## Density, estimated Vickers hardness and bulk modulus of crystals that contain boron from calculation

We calculated the density, estimated Vickers hardness and bulk modulus of 7 crystals that contain boron using SevenNet-0 as implemented in SevenNet, and the results are collected in the following table.

| crystal | structure | density (g/cm³) | estimated Vickers hardness (GPa) | bulk modulus (GPa) |
|---|---|---|---|---|
| BP | zinc blende | 2.98 | 10.5 | 185 |
| Al4BP5 | Cm | 2.42 | 5.6 | 98 |
| Ga3BP4 | P-43m | 3.94 | 5.5 | 84 |
| AlB5Sb6 | Cm | 5.69 | 4.9 | 98 |
| Al4BSb2As3 | Imm2 | 4.18 | 4.3 | 71 |
| Al3BSbAs3 | Ima2 | 4.12 | 4.3 | 70 |
| InB3Sb2P2 | R3m | 5.18 | 4.2 | 87 |

Among the crystals in the table, AlB5Sb6 has the highest density (5.69 g/cm³), whereas Al4BP5 has the lowest (2.42 g/cm³). In general, a higher density goes along with a lower estimated Vickers hardness in this set. Not all pairs follow the trend. For AlB5Sb6, the density is higher than for Al4BSb2As3 (5.69 g/cm³ against 4.18 g/cm³), while the estimated Vickers hardness of AlB5Sb6 (4.9 GPa) is higher than that of Al4BSb2As3 (4.3 GPa). The 4 crystals that contain antimony have a mean density of 4.79 g/cm³, while the remaining ones average 3.11 g/cm³.